**Computed outward shift of the neighbours, gap between filled and empty levels and maximum shift of a host atom for point defects in crystals that contain oxygen**

Listed below are the outward shift of the neighbours, gap between filled and empty levels and maximum shift of a host atom of 13 point defects in crystals that contain oxygen, as calculated in VASP 6.6.1 with PBEsol.

| crystal | crystal structure | defect | mean outward shift of neighbours (Å) | gap between filled and empty levels (eV) | max. shift of a host atom (Å) |
|---|---|---|---|---|---|
| ZrO2 | Pca2_1 | Zr vacancy, cell of 23 atoms | 0.256 | 0.0 | 0.92 |
| ZrWBi2O8 | C2 | O vacancy (site 1 of 4), cell of 23 atoms | 0.244 | 0.8 | 0.35 |
| CrBO3 | R-3c | Cr-on-B antisite, cell of 40 atoms | 0.202 | 0.5 | 0.23 |
| Mg2GeSnO6 | R3 | Mg-on-Ge antisite, cell of 40 atoms | 0.132 | 0.0 | 0.15 |
| SnSiO4 | Cmmm | O vacancy (3-fold site), cell of 23 atoms | 0.122 | 2.2 | 0.24 |
| AlGaIn2O4 | P-3m1 | In-on-Ga antisite, cell of 32 atoms | 0.117 | 0.0 | 0.12 |
| Li6BrClO2 | P4/mmm | Br-on-Cl antisite, cell of 40 atoms | 0.026 | 4.4 | 0.03 |
| ZrHfO4 | P-4m2 | Zr-on-Hf antisite, cell of 48 atoms | 0.017 | 4.2 | 0.02 |
| Zn2Al3GaO8 | R-3m | Ga-on-Zn antisite, cell of 28 atoms | -0.011 | 0.0 | 0.03 |
| Mg2ZnO3 | I4/mmm | O vacancy (next to 5 Mg and 1 Zn), +0.75% biaxial strain in the (001) plane, cell of 29 atoms | -0.013 | 2.2 | 0.43 |
| Cu7AgO4 | P2/m | Cu vacancy (site 3 of 4), cell of 23 atoms | -0.088 | 0.0 | 0.11 |
| GeO2 | P4_12_12 | O vacancy, cell of 23 atoms | -0.280 | 3.6 | 0.38 |
| WO3 | P2_1/c | W vacancy (site 1 of 2), cell of 31 atoms | -0.348 | 0.5 | 1.80 |

Of the crystals in the table, the Zr vacancy in ZrO2 has the largest outward shift of the neighbours (0.256 Å) and the W vacancy in WO3 the smallest (-0.348 Å). The outward shift of the neighbours does not appear to follow the gap between filled and empty levels in any consistent way across this set of crystals. Separating the 3 crystals that contain zirconium from the remainder gives mean values of the outward shift of the neighbours of 0.172 Å and -0.014 Å, respectively.